# Formation energy and density of states near the Fermi level across crystals of space group C2/m

For 10 crystals of space group C2/m, PBE calculations in GPAW yield the formation energy and density of states near the Fermi level shown in the table. We take the mean atomic mass from the formula. It is not a calculation result.

```
crystal     mean atomic mass (u)  formation energy (eV/atom)  DOS within 0.2 eV of the Fermi level (states/eV per atom)
Ni3Se4                     70.28                     -0.2756                                                      0.580
VWSi4                      57.85                     -0.3800                                                      0.336
TiAl4                      31.16                     -0.1890                                                      0.496
Fe4Ni                      56.41                      0.0131                                                      0.958
CaHfRu4Ge4                 91.34                     -0.4106                                                      0.532
Co2RhRu                    80.46                      0.1450                                                      1.518
Ca6GaAu                    63.40                     -0.2751                                                      0.997
Sr2TaSnO6                  57.09                     -2.5275                                                      0.220
Hf4InAg                   156.11                     -0.1434                                                      0.528
TaNbN2                     75.47                     -0.9494                                                      0.361
```

The density of states near the Fermi level and the formation energy mostly increase together across the table. One exception is Ni3Se4 compared with TiAl4. Its density of states near the Fermi level is higher (0.580 states/eV per atom against 0.496 states/eV per atom), while its formation energy is lower (-0.2756 eV/atom against -0.1890 eV/atom).

Another exception involves Ca6GaAu and Hf4InAg. Ca6GaAu shows the higher density of states near the Fermi level, 0.997 states/eV per atom versus 0.528 states/eV per atom, but its formation energy of -0.2751 eV/atom is lower than the -0.1434 eV/atom of Hf4InAg. Co2RhRu has the highest density of states near the Fermi level in the table, at 1.518 states/eV per atom, and Sr2TaSnO6 the lowest, at 0.220 states/eV per atom.